### Formation energy and band gap computed for crystals that contain zinc

We calculate the formation energy and band gap of 11 crystals that contain zinc with PBEsol in VASP 6.6.1, and the following table reports the results. The calculations do not produce the mean atomic mass. We obtain it from the formula.

| crystal | structure | mean atomic mass (u) | formation energy (eV/atom) | band gap (eV) |
|---|---|---|---|---|
| Zn2Cd5Se6S | R3m | 86 | -0.58 | 0.6 |
| ZnSnTeC | R3m | 81 | 0.42 | 0.0 |
| RbZn2AsSe | I-4m2 | 74 | -0.38 | 0.0 |
| ZnCu | R-3m | 64 | -0.06 | 0.0 |
| Mg5Zn3Se8 | R3m | 59 | -0.93 | 0.2 |
| Zn2BeSe2S | P3m1 | 55 | -0.70 | 1.9 |
| RbZnF3 | cubic perovskite | 42 | -2.55 | 3.6 |
| Zn3Al2Ge3N8 | Cmm2 | 36 | -0.44 | 0.0 |
| Li6ZnGa2 | C2/m | 27 | -0.17 | 0.0 |
| Mg5ZnAl4N8 | P1 | 23 | -0.97 | 2.4 |
| Li2ZnO4 | I4_1/amd | 20 | -0.62 | 0.0 |

Crystals with a larger band gap mostly have a lower formation energy. Compare Zn2Cd5Se6S with Mg5Zn3Se8. The band gap of Zn2Cd5Se6S is larger (0.6 eV against 0.2 eV), while its formation energy is higher (-0.58 eV/atom against -0.93 eV/atom). ZnSnTeC shows the highest formation energy in the table (0.42 eV/atom), while RbZnF3 shows the lowest (-2.55 eV/atom).

With PBEsol, calculated band gaps typically fall below the measured values.